The table lists the substitution energy, change in volume per atom, maximum gap near the Fermi level and distance to the site's neighbours of 11 point defects in crystals that contain magnesium, calculated with PBEsol in VASP 6.6.1.

| crystal | crystal structure | defect | substitution energy (eV) | change in volume (%) | max. gap near the Fermi level (eV) | mean distance to neighbours (Å) |
|---|---|---|---|---|---|---|
| MgZnO2 | Pmmm | Cu-doped, cell of 48 atoms | 4.955 | 0.054 | 0.77 | 2.1267 |
| Mg4HfN4 | P-43m | C-doped, cell of 36 atoms | 4.268 | 1.061 | 1.61 | 2.2146 |
| MgAl2O4 | R3m | Si-doped, cell of 28 atoms | 3.821 | 2.290 | 1.92 | 1.9340 |
| Cs2Mg2I3Br3 | P-6m2 | Ag-doped, cell of 30 atoms | 3.623 | -0.889 | 3.13 | 2.8380 |
| Mg3ZnO4 | Pm-3m | Ag-doped, cell of 32 atoms | 3.507 | 2.145 | 1.38 | 2.2478 |
| Mg2GeO4 | spinel | B-doped, cell of 56 atoms | 2.298 | -1.834 | 2.95 | 1.5366 |
| MgS | NiAs type | Mn-doped, cell of 36 atoms | 2.094 | -0.267 | 1.27 | 2.5774 |
| MgCo2S4 | spinel | As-doped, cell of 28 atoms | 1.538 | 0.987 | 0.21 | 2.3865 |
| MgZnSeS | P3m1 | Te-doped, cell of 36 atoms | 0.707 | 1.334 | 1.82 | 2.6388 |
| MgZnTe2 | P-4m2 | Cd-doped, cell of 32 atoms | -0.017 | 1.264 | 1.52 | 2.8108 |
| MgZn3O4 | P3m1 | Ga-doped, cell of 48 atoms | -0.277 | 0.470 | 0.75 | 1.8897 |

The change in volume per atom ranges from -1.834 % for B-doped Mg2GeO4 to 2.290 % for Si-doped MgAl2O4. In this table, the distance to the site's neighbours and the change in volume per atom show no clear relation to each other. Although their distance to the site's neighbours is almost identical, at 2.8380 Å for Ag-doped Cs2Mg2I3Br3 and 2.8108 Å for Cd-doped MgZnTe2, the two differ clearly in change in volume per atom, with -0.889 % and 1.264 %. The energies assume neutral defects and take the pure elements as the source and sink of the exchanged atoms.